# Calculated distance to the site's neighbours and change in volume per atom for point defects in crystals that contain ruthenium

Below are the distance to the site's neighbours and change in volume per atom of 9 point defects in crystals that contain ruthenium. Each value was computed with r2SCAN+rVV10 in VASP.

| crystal | crystal structure | defect | mean distance to neighbours (Å) | change in volume (%) |
|---|---|---|---|---|
| Ti2Al2RhRu3 | P4/mmm | Mn-doped, cell of 32 atoms | 2.80 | −0.81 |
| RhRu7 | P-6m2 | 14.3% Mn | 2.60 | −2.52 |
| LaRu3B2 | P6/mmm | Cl-doped, cell of 36 atoms | 2.33 | 1.92 |
| RuSb2 | Pnnm | Bi-doped, cell of 24 atoms | 2.92 | 0.71 |
| Al6CoRhRu4 | P4mm | 16.7% Ga | 2.72 | 0.27 |
| RuAs2 | Pnnm | Sn-doped, cell of 24 atoms | 2.61 | 1.82 |
| RuBr3 | P6_3/mcm | S-doped, cell of 24 atoms | 2.19 | −0.49 |
| CoNiRu | P3m1 | 25% Au | 2.63 | 2.92 |
| IrRuBr6 | P-31m | I-doped, cell of 24 atoms | 2.64 | 1.72 |

The table shows no clear relation between distance to the site's neighbours and change in volume per atom. Although the distance to the site's neighbours of RhRu7 with 14.3% Mn (2.60 Å) is close to that of Sn-doped RuAs2 (2.61 Å), the change in volume per atom of RhRu7 with 14.3% Mn is −2.52 %, clearly different from the 1.82 % of Sn-doped RuAs2.